# Table of computed mean nearest-neighbour distance and surface energy for films with (010) faces

The following table presents the mean nearest-neighbour distance and surface energy of 8 films with (010) faces, as calculated with PET-OMat-S using UPET.

```
crystal,crystal structure,film,mean nearest-neighbour distance (Å),surface energy (J/m²)
CaSb2(010),P2_1/m,4.3 Å,2.9627,0.43
MgSn2Pb2Se5(010),Imm2,12.0 Å,2.7888,0.08
Si2GeSn(010),Cm,10.3 Å,2.5385,0.46
PdIrGe2(010),Pmc2_1,18.6 Å,2.4863,1.32
Hf4CN(010),Cmmm,7.6 Å,2.2163,1.75
TiNb2N3(010),Cmcm,15.3 Å,2.1663,1.77
CaSc2ZrO6(010),P2_1/c,7.7 Å,2.0346,0.74
FeNiB2(010),P2_1/m,9.0 Å,1.9304,2.81
```

As a rule, though with some deviations, the crystals whose surface energy is higher are those whose mean nearest-neighbour distance is smaller. A counterexample is provided by Hf4CN(010) and CaSc2ZrO6(010). With a surface energy of 1.75 J/m², Hf4CN(010) exceeds the 0.74 J/m² of CaSc2ZrO6(010) in this respect, yet its mean nearest-neighbour distance is larger: 2.2163 Å, as opposed to 2.0346 Å for CaSc2ZrO6(010). Of all the entries, FeNiB2(010) shows the highest surface energy (2.81 J/m²), while MgSn2Pb2Se5(010) shows the lowest surface energy (0.08 J/m²).